**Calculated formation energy and minimum direct gap of crystals that contain platinum**

Consider the following 10 crystals that contain platinum. Their formation energy and minimum direct gap were calculated using VASP 6.6.1 at the PBEsol level, and the results are given in the table. The mean atomic mass is not a result of the calculations. It follows directly from the chemical formula.

| crystal | structure | mean atomic mass (u) | formation energy (eV/atom) | minimum direct gap (eV) |
|---|---|---|---|---|
| K2PtI6 | Fm-3m | 115.0 | −0.950 | 0.19 |
| LaPtSb | half-Heusler | 151.9 | −1.152 | 0.28 |
| Cs2PtSi2 | P-3m1 | 103.4 | −0.012 | 0.37 |
| Zr2NiPtGe2 | P-4m2 | 96.9 | −0.920 | 0.73 |
| PtSnS | P2_13 | 115.3 | −0.641 | 0.97 |
| Zr2NiPtSn2 | R3m | 112.3 | −0.896 | 1.05 |
| Ti4NiPt3Ge4 | R3m | 93.8 | −0.841 | 1.21 |
| Rb4PtSnBr12 | P-3m1 | 89.7 | −1.229 | 1.27 |
| CaPtO3 | Cmcm | 56.6 | −1.708 | 1.29 |
| Ca2HfPtO6 | C2/m | 55.0 | −2.566 | 1.55 |

The mean atomic mass and the minimum direct gap broadly move in opposite directions: the crystals with a higher mean atomic mass are, for the most part, those with a smaller minimum direct gap. Compare PtSnS with Cs2PtSi2: PtSnS has the higher mean atomic mass, 115.3 u as against 103.4 u, and yet its minimum direct gap (0.97 eV) is larger than that of Cs2PtSi2 (0.37 eV). A further case runs against the trend. For Zr2NiPtSn2 the mean atomic mass is 112.3 u and for Zr2NiPtGe2 it is 96.9 u, so Zr2NiPtSn2 has the higher mean atomic mass. Even so, the minimum direct gap of Zr2NiPtSn2, 1.05 eV, is larger than the 0.73 eV of Zr2NiPtGe2.